We calculated the maximum atomic spin moment and maximum gap near the Fermi level for 7 point defects in crystals that contain germanium and collected the results in the table below. The method was TPSS, and the program was VASP. Before these calculations, the crystal structures had been relaxed with PBEsol.

| crystal | crystal structure | defect | max. spin moment of an atom (μB) | max. gap near the Fermi level (eV) |
|---|---|---|---|---|
| Ge3N4 | P6_3/m | N interstitial, cell of 29 atoms | 0.3 | 0.6 |
| Si3Ge3N8 | Pm | Ge vacancy (site 3 of 3), cell of 27 atoms | 0.7 | 2.4 |
| Si2GeN4 | P2_1/m | S-doped, cell of 28 atoms | 0.1 | 1.8 |
| Si3GeO8 | P-4 | Ga-doped, cell of 24 atoms | 0.4 | 4.4 |
| GeC3O8 | C2 | Ga-doped, cell of 24 atoms | 0.2 | 4.4 |
| SiGeSnN4 | Cc | Nb-doped, cell of 28 atoms | 0.5 | 1.6 |
| SiGeSn2O8 | Cmm2 | Sn vacancy (site 1 of 2), cell of 23 atoms | 0.5 | 1.5 |

We split the table into two groups. The 3 crystals that contain oxygen had a mean maximum gap near the Fermi level of 3.4 eV, and the rest had a mean of 1.6 eV. We also compared the maximum gap near the Fermi level with the maximum atomic spin moment, but in this table the two showed no clear relation.